**Table of shear modulus and Poisson's ratio for crystals that contain carbon**

Using SevenNet and SevenNet-l3i5, the shear modulus and Poisson's ratio were calculated for 14 crystals that contain carbon, as listed in the table below. Not every crystal here has necessarily been made. Calculations like these cannot tell which ones can be, and some exist only on paper.

```
crystal,structure,shear modulus (GPa),Poisson's ratio
Cr2Al2C3,C2/m,63.29,0.31
NbW2C3,Cm,168.83,0.26
TaNbCN,C2,139.24,0.31
HfNb2C3,P-3m1,165.73,0.25
Ta2WCN2,P3m1,160.02,0.30
SrMgC2O6,Pmc2_1,23.42,0.33
ZrSiC2,P6_3mc,44.71,0.36
LuRe2SiC,Cmcm,45.64,0.40
NbSi2C3,Imm2,67.90,0.33
Cr8B3C,P422,124.96,0.31
Ti2VCN2,I4mm,142.75,0.27
SrNb2C2,P2/m,20.33,0.40
Si3Sn4C,P3m1,24.91,0.31
HfWCN,P3m1,104.97,0.35
```

The 4 crystals that contain silicon have a mean Poisson's ratio of 0.35, the others one of 0.31. A higher shear modulus tends to come with a lower Poisson's ratio in this table. HfWCN and Si3Sn4C go against this: HfWCN has a shear modulus of 104.97 GPa and Si3Sn4C one of 24.91 GPa, but the Poisson's ratio is 0.35 for HfWCN and 0.31 for Si3Sn4C, so that of HfWCN is higher.